For 9 crystals of space group P-4m2 we tabulate the mean nearest-neighbour distance and density. These are computed results, obtained with PET-OMAD-S using UPET. The column of mean atomic masses needs no calculation, since it comes straight from the formula.

```
crystal,mean atomic mass (u),mean nearest-neighbour distance (Å),density (g/cm³)
Ta5NbSb2,155.1,2.6905,14.33
Pb2TeS,143.5,2.8890,5.99
CdPbS2,95.9,2.6141,5.41
ZnCdSe2,83.9,2.4993,5.55
Ca4Te3Se,77.8,2.9468,3.61
Si2GeSn,61.9,2.4664,4.29
CuInS2,60.6,2.3346,4.85
Cu2BrCl,60.6,2.3225,5.01
MgCdS2,50.2,2.4657,3.53
```

As a general trend, a crystal with a higher density tends to have a higher mean atomic mass too. The trend does not hold for Cu2BrCl and Ca4Te3Se. Although the density of Cu2BrCl is higher (5.01 g/cm³ against 3.61 g/cm³), its mean atomic mass of 60.6 u is lower than the 77.8 u of Ca4Te3Se.

It may seem odd that Ca4Te3Se, with the heavier atoms, is less dense than Cu2BrCl. The explanation is simply that its atoms take up more room (35.77 Å³ against 20.08 Å³), and density is mean atomic mass over volume per atom. For the density, the extremes are Ta5NbSb2 (14.33 g/cm³) and MgCdS2 (3.53 g/cm³), the former being the highest and the latter the lowest.